Listed below are lattice parameter c and density of states near the Fermi level of 7 crystals of space group Cmcm that contain tin. Every value was calculated with PBE using GPAW.

```
crystal  c (Å)  DOS within 0.2 eV of the Fermi level (states/eV per atom)
VSnH3     5.87                                                        0.4
BaSn      4.73                                                        0.4
NiCu2Sn   4.31                                                        0.4
YGeSn     6.24                                                        0.5
CoSnH3    4.78                                                        0.5
CaSn      4.39                                                        0.5
Ti3Sn     4.75                                                        1.0
```

The density of states near the Fermi level does not follow the lattice parameter c in any clear way across these crystals. Looking at the lattice parameter c alone, the range runs from 4.31 Å for NiCu2Sn to 6.24 Å for YGeSn. The lattice parameter c hardly separates CoSnH3 (4.78 Å) from Ti3Sn (4.75 Å). Their density of states near the Fermi level, however, does: 0.5 states/eV per atom for CoSnH3 and 1.0 states/eV per atom for Ti3Sn.